# Table of maximum zone-centre phonon frequency without LO shift and formation energy for crystals of space group P6/mmm

Below are calculated values of maximum zone-centre phonon frequency without LO shift and formation energy for 14 crystals of space group P6/mmm. The calculations used SevenNet-l3i5 in SevenNet 0.13.0.

| crystal | max. phonon at Γ, no LO shift (cm⁻¹) | formation energy (eV/atom) |
|---|---|---|
| NbAl2 | 380.4 | -0.33 |
| IrPb | 142.4 | 0.25 |
| MgCo6Si6 | 481.0 | -0.48 |
| ZrIr3B2 | 593.1 | -0.56 |
| LaCo3Si2 | 375.6 | -0.66 |
| TaAl2 | 401.6 | -0.28 |
| LaFe3Si2 | 378.1 | -0.50 |
| LaRu3SiGe | 448.4 | -0.59 |
| Ni3CuSn2 | 278.2 | -0.07 |
| LaZn3Si2 | 314.6 | -0.22 |
| PtPb | 168.7 | -0.13 |
| NbB2 | 794.9 | -0.70 |
| NaLaPd10 | 249.6 | -0.29 |
| TiCo6Si6 | 495.6 | -0.59 |

The highest maximum zone-centre phonon frequency without LO shift here is 794.9 cm⁻¹, for NbB2. The lowest is 142.4 cm⁻¹, for IrPb. Crystals with a higher formation energy mostly have a lower maximum zone-centre phonon frequency without LO shift. The tendency has exceptions. MgCo6Si6 and LaCo3Si2 do not fit the tendency. The formation energy is -0.48 eV/atom for MgCo6Si6 and -0.66 eV/atom for LaCo3Si2. The maximum zone-centre phonon frequency without LO shift is 481.0 cm⁻¹ for MgCo6Si6 and 375.6 cm⁻¹ for LaCo3Si2, so the maximum zone-centre phonon frequency without LO shift of MgCo6Si6 is higher.